### Density and band gap: results for crystals that contain zinc

Calculations with PBEsol in VASP gave density and band gap for 11 crystals that contain zinc, as tabulated below. Mean atomic mass is taken from the formula and is not an output of the calculations.

```
crystal       structure  density (g/cm³)  band gap (eV)  mean atomic mass (u)
ZnCu2SnSe2S2        P-4             5.26           0.00                  66.7
ZnAl2O4            Cmcm             5.00           3.46                  26.2
CaZn3Cu2           Cmmm             6.34           0.00                  60.6
Zn3O4             Fd-3m             5.82           0.00                  37.2
Zn3GeO4              Cm             5.43           0.00                  41.6
ZnTe          rock salt             7.06           0.00                  96.5
Zn3AsP            P-6m2             5.15           0.00                  60.4
ZnPt              P2_13            15.04           0.00                 130.2
ZnCd2Br4F2       I4/mmm             4.07           1.73                  72.0
Zn2CuAuSi2         F222             8.22           0.00                  74.6
CsRbZn2Br6        P-6m2             4.56           3.13                  82.9
```

In most pairs of crystals, the one with the higher density has the smaller band gap. An exception: ZnAl2O4 has a density of 5.00 g/cm³ against 4.07 g/cm³ for ZnCd2Br4F2, so the higher value, but a band gap of 3.46 eV against 1.73 eV, which is larger. Density is highest for ZnPt (15.04 g/cm³) and lowest for ZnCd2Br4F2 (4.07 g/cm³).

Some of these crystals exist only on paper. Calculations of this kind cannot show whether all of them can be made.